# Results for crystals of three elements: mean nearest-neighbour distance and net spin moment per atom

For 13 crystals of three elements, the mean nearest-neighbour distance and net spin moment per atom were calculated with PBE+U, using SIESTA, and are collected in the following table. The mean atomic mass is not a result of the calculations but follows directly from the formula.

```
crystal            mean atomic mass (u)  mean nearest-neighbour distance (Å)  net moment per atom (μB)
K2NiF4 (I4/mmm)                      30                                 2.21                      0.00
K2CoF4 (I4/mmm)                      30                                 2.21                      0.00
Rb3RuF6 (I4/mmm)                     47                                 2.23                      0.10
HfNiF6 (Fm-3m)                       44                                 2.01                      0.25
TiNiF6 (Fm-3m)                       28                                 1.92                      0.25
ZrNiF6 (Fm-3m)                       33                                 2.03                      0.25
Rb3CrF6 (I4/mmm)                     42                                 2.18                      0.30
NbCrF6 (I4/mmm)                      32                                 1.99                      0.38
Rb3MnF6 (I4/mmm)                     43                                 2.21                      0.40
MnNiF4 (Cmmm)                        32                                 2.04                      0.50
LiMnF4 (I4_1/amd)                    23                                 1.89                      0.67
LiCoF4 (I4_1/amd)                    24                                 1.86                      0.67
LiFeF4 (I4_1/amd)                    23                                 1.88                      0.83
```

The mean net spin moment per atom is 0.72 μB among the 3 crystals that contain lithium and 0.24 μB among the others. Where the mean nearest-neighbour distance is larger, the net spin moment per atom is mostly smaller. This does not hold for Rb3MnF6 and HfNiF6. The mean nearest-neighbour distance of Rb3MnF6 is larger (2.21 Å against 2.01 Å), but its net spin moment per atom is larger, at 0.40 μB against 0.25 μB.